Results for films with (110) faces: mean nearest-neighbour distance, ionisation energy, surface energy and minimum direct gap

For 12 films with (110) faces, the mean nearest-neighbour distance, ionisation energy, surface energy and minimum direct gap were calculated with r2SCAN, using the unnamed plane-wave code, and are summarised in the table.

| crystal | crystal structure | film | mean nearest-neighbour distance (Å) | ionisation energy (eV) | surface energy (J/m²) | minimum direct gap (eV) |
|---|---|---|---|---|---|---|
| Mg2C(110) | antifluorite | 7.7 Å | 2.2687 | 4.0 | 1.472 | 0.54 |
| YSc2N3(110) | I4/mmm | 4.6 Å | 2.1651 | 3.0 | 1.124 | 0.78 |
| CdSn4Se5(110) | I4/m | 13.2 Å | 2.7307 | 4.3 | 0.189 | 0.88 |
| InAgSe2(110) | I-42d | 12.9 Å | 2.5830 | 5.8 | 0.348 | 1.18 |
| ZnO(110) | P4_2/mnm | 17.6 Å | 1.9162 | 6.0 | 1.128 | 1.33 |
| Sr2ZnAsP(110) | Cmc2_1 | 8.2 Å | 2.5886 | 3.0 | 0.886 | 1.44 |
| HgZnTe2(110) | I-42d | 8.9 Å | 2.6540 | 5.3 | 0.222 | 1.47 |
| GaN(110) | zinc blende | 11.1 Å | 1.9107 | 5.9 | 2.025 | 1.97 |
| In2Ge2O7(110) | C2/m | 10.5 Å | 1.8204 | 7.7 | 0.972 | 2.56 |
| TiO2(110) | C2/m | 10.6 Å | 1.8237 | 7.6 | 0.778 | 3.24 |
| AlAgSe2(110) | I-42d | 4.3 Å | 2.3911 | 6.4 | 0.367 | 3.34 |
| SrGeF6(110) | Fm-3m | 11.9 Å | 1.8663 | 8.5 | 0.571 | 5.80 |

A higher ionisation energy mostly goes with a larger minimum direct gap. An exception is seen for CdSn4Se5(110) and Sr2ZnAsP(110): CdSn4Se5(110) has the higher ionisation energy of the two (4.3 eV against 3.0 eV), yet its minimum direct gap is smaller (0.88 eV against 1.44 eV). The minimum direct gap is largest for SrGeF6(110), with 5.80 eV, and smallest for Mg2C(110), with 0.54 eV.